Density and lattice parameter a across crystals of the WC type

For 13 crystals of the WC type, I give the density and lattice parameter a below. These are calculated values, obtained with AM05 as implemented in SIESTA.

| crystal | density (g/cm³) | a (Å) |
|---|---|---|
| TiAl | 3.82 | 2.8516 |
| SrLa | 4.48 | 3.8769 |
| TiS | 4.61 | 3.2221 |
| VN | 6.43 | 2.7149 |
| NbP | 6.60 | 3.2904 |
| TiCu | 6.73 | 2.6511 |
| InN | 8.05 | 3.2358 |
| NbN | 8.31 | 2.9363 |
| MoN | 9.21 | 2.8458 |
| ZrHf | 10.12 | 3.1747 |
| HfS | 10.51 | 3.3552 |
| AgPt | 16.06 | 2.7597 |
| WN | 16.27 | 2.8450 |

For lattice parameter a, the range runs from 2.6511 Å for TiCu up to 3.8769 Å for SrLa. The density does not follow the lattice parameter a in any clear way here. I note that TiAl and WN are close in lattice parameter a, 2.8516 Å versus 2.8450 Å, yet far apart in density, 3.82 g/cm³ versus 16.27 g/cm³.